### Computed substitution energy, maximum atomic spin moment and density of states near the Fermi level: point defects in crystals that contain cobalt

The substitution energy, maximum atomic spin moment and density of states near the Fermi level of 19 point defects in crystals that contain cobalt in this table come from PBEsol calculations in VASP 6.6.1.

| crystal | crystal structure | defect | substitution energy (eV) | max. spin moment of an atom (μB) | DOS within 0.4 eV of the Fermi level (states/eV per atom) |
|---|---|---|---|---|---|
| Fe9Co7 | Pm-3m | Zn-doped, cell of 32 atoms | 0.404 | 2.66 | 0.726 |
| TiAlCo2 | Heusler | Ni-doped, cell of 32 atoms | 0.116 | 0.68 | 0.635 |
| Mn2Fe2Co | I4mm | Cu-doped, cell of 25 atoms | 0.359 | 2.44 | 1.144 |
| CoNiCu4 | R-3m | Ga-doped, cell of 24 atoms | -0.895 | 1.49 | 1.000 |
| CoB | Pnma | Mn-doped, cell of 32 atoms | 0.404 | 1.13 | 0.431 |
| CoS2 | Pa-3 | P-doped, cell of 24 atoms | -0.468 | 0.71 | 0.579 |
| ZnCoO2 | R-3m | Cr-doped, cell of 28 atoms | -2.114 | 2.76 | 0.481 |
| CoSbS | Pmn2_1 | Mn-doped, cell of 24 atoms | 0.407 | 1.43 | 0.336 |
| Fe8Co3Ni | Pm-3m | As-doped, cell of 24 atoms | -1.651 | 2.71 | 0.899 |
| Mn2CoIrGe2 | P-6m2 | Cu-doped, cell of 36 atoms | 0.355 | 2.80 | 0.719 |
| Fe4CoNi2Pt | P4/mmm | Zn-doped, cell of 32 atoms | -0.102 | 2.60 | 0.906 |
| FeCoPt2 | P4/mmm | Cu-doped, cell of 32 atoms | 0.470 | 2.97 | 0.947 |
| TaCo2 | cubic Laves | Pt-doped, cell of 24 atoms | -0.184 | 0.29 | 1.371 |
| Co3Mo | P6_3/mmc | W-doped, cell of 24 atoms | -0.113 | 0.32 | 0.896 |
| Ti3CoCuRu | P4mm | V-doped, cell of 24 atoms | 0.956 | 0.30 | 1.005 |
| Co3Ru | P6_3/mmc | Pd-doped, cell of 24 atoms | 0.195 | 1.17 | 1.436 |
| Co3W | P6_3/mmc | Pt-doped, cell of 24 atoms | -0.044 | 0.35 | 0.833 |
| Co3Ni3Pt2 | Pmmm | Ru-doped, cell of 32 atoms | 0.667 | 1.82 | 1.308 |
| ZrGaCo2 | Heusler | Pb-doped, cell of 32 atoms | 1.681 | 0.69 | 0.591 |

The maximum atomic spin moment does not follow the density of states near the Fermi level in any clear way here. As-doped Fe8Co3Ni and W-doped Co3Mo have nearly the same density of states near the Fermi level, 0.899 states/eV per atom and 0.896 states/eV per atom, but their maximum atomic spin moment differs clearly: 2.71 μB against 0.32 μB. Averaged over the 5 crystals that contain iron, the maximum atomic spin moment is 2.68 μB. The remaining crystals average 1.14 μB. Of all crystals here, Cu-doped FeCoPt2 has the largest maximum atomic spin moment and Pt-doped TaCo2 the smallest. Neutral defects only. Atoms are exchanged with the pure elements.